### Calculated maximum gap near the Fermi level and distance to the site's neighbours of point defects in crystals that contain zinc

Here we look at 12 point defects in crystals that contain zinc. For each one, the table gives the maximum gap near the Fermi level and distance to the site's neighbours, calculated with r2SCAN using VASP.

```
crystal     crystal structure                      defect  max. gap near the Fermi level (eV)  mean distance to neighbours (Å)
MgZn2CdS4                P3m1  Hg-doped, cell of 32 atoms                                 1.9                            2.528
ZnCd3Te3Se                R3m   P-doped, cell of 32 atoms                                 1.0                            2.404
Zn2BeHg3S6                 Cm                     8.33% I                                 0.8                            2.908
Zn3SeS2                   R3m                    8.33% Cl                                 2.0                            2.563
ZnTe                   P6_422                    16.7% As                                 0.8                            2.481
Y4MgZnS8                F-43m                     12.5% P                                 0.6                            2.346
ZnO               zinc blende  Br-doped, cell of 32 atoms                                 1.1                            2.496
ZnSnO3                    R3c  Ge-doped, cell of 40 atoms                                 2.0                            1.944
ZnHgSeS                  Pmm2  Cu-doped, cell of 32 atoms                                 0.5                            2.365
CdZnS2                  P-4m2                    12.5% In                                 1.7                            2.553
ZnCd3Se2S2               Pmm2                      25% As                                 0.9                            2.584
Zn3Al2S6                   R3                     4.17% P                                 3.1                            2.335
```

For this set of crystals, there is no clear link between the maximum gap near the Fermi level and the distance to the site's neighbours. The largest distance to the site's neighbours belongs to Zn2BeHg3S6 with 8.33% I (2.908 Å), and the smallest to Ge-doped ZnSnO3 (1.944 Å).